### Films with (100) faces: minimum direct gap, ionisation energy and electron affinity

Here we list 12 films with (100) faces together with their minimum direct gap, ionisation energy and electron affinity. The values are results of LAK calculations that we run in VASP. A relaxation with PBEsol provides the crystal structures for these calculations.

| crystal | crystal structure | film | minimum direct gap (eV) | ionisation energy (eV) | electron affinity (eV) |
|---|---|---|---|---|---|
| TiSiO4(100) | Cmmm | 12.5 Å | 1.8 | 8.044 | 6.2 |
| NaNO2(100) | Imm2 | 3.5 Å | 3.5 | 6.140 | 2.8 |
| Al3Sb2P(100) | Imm2 | 10.5 Å | 1.3 | 5.336 | 4.2 |
| GaInAs2(100) | Pmn2_1 | 8.3 Å | 1.6 | 5.243 | 3.7 |
| SiGeO4(100) | P2_1 | 4.4 Å | 5.2 | 8.768 | 3.7 |
| PbCl2(100) | Pnma | 15.1 Å | 3.5 | 5.982 | 2.6 |
| AlB2N3(100) | I-4m2 | 8.1 Å | 1.8 | 5.609 | 3.8 |
| AlGa2Sb2As(100) | Imm2 | 8.5 Å | 0.9 | 4.853 | 4.0 |
| KCu3S2(100) | C2/m | 19.8 Å | 0.8 | 3.465 | 2.8 |
| Al3BiAs2(100) | I-4m2 | 10.4 Å | 1.2 | 4.673 | 4.2 |
| In3Sb2As(100) | I-4m2 | 6.8 Å | 0.9 | 4.756 | 4.4 |
| SrLaGaO4(100) | I4mm | 7.7 Å | 3.4 | 4.825 | 1.5 |

The table shows a tendency for minimum direct gap and ionisation energy to rise together. Compare SrLaGaO4(100) with Al3Sb2P(100): SrLaGaO4(100) has the larger minimum direct gap, 3.4 eV against 1.3 eV, while its ionisation energy of 4.825 eV is lower than the 5.336 eV of Al3Sb2P(100). A mean minimum direct gap of 3.5 eV holds for the 4 crystals that contain oxygen, against 1.5 eV for the remaining ones.